# Data for point defects in crystals that contain zirconium: calculated distance to the site's neighbours and change in volume per atom

The following data cover 7 point defects in crystals that contain zirconium. For each, the table gives the distance to the site's neighbours and change in volume per atom, calculated with MACE-MPA-0 in MACE.

```json
[
  {"crystal": "ZrNi5", "crystal structure": "F-43m", "defect": "20% Ag", "mean distance to neighbours (Å)": 2.88, "change in volume (%)": 7.3},
  {"crystal": "ZrN", "crystal structure": "rock salt", "defect": "25% Nb", "mean distance to neighbours (Å)": 2.28, "change in volume (%)": -2.7},
  {"crystal": "ZrHf4N5", "crystal structure": "I4/mmm", "defect": "12.5% Sn", "mean distance to neighbours (Å)": 2.31, "change in volume (%)": 1.6},
  {"crystal": "BaZrO3", "crystal structure": "I4/mcm", "defect": "F-doped, cell of 30 atoms", "mean distance to neighbours (Å)": 2.28, "change in volume (%)": 0.4},
  {"crystal": "ZrSe2", "crystal structure": "P2_1/c", "defect": "N-doped, cell of 24 atoms", "mean distance to neighbours (Å)": 2.32, "change in volume (%)": -1.0},
  {"crystal": "ZrCoSb", "crystal structure": "half-Heusler", "defect": "S-doped, cell of 24 atoms", "mean distance to neighbours (Å)": 2.60, "change in volume (%)": -1.9},
  {"crystal": "Zr2TiN3", "crystal structure": "P-3m1", "defect": "Mo-doped, cell of 24 atoms", "mean distance to neighbours (Å)": 2.24, "change in volume (%)": 0.4}
]
```

For these crystals the change in volume per atom and the distance to the site's neighbours appear unrelated, at least in any way that is clear from the table. The change in volume per atom ranges from −2.7 % for ZrN with 25% Nb to 7.3 % for ZrNi5 with 20% Ag.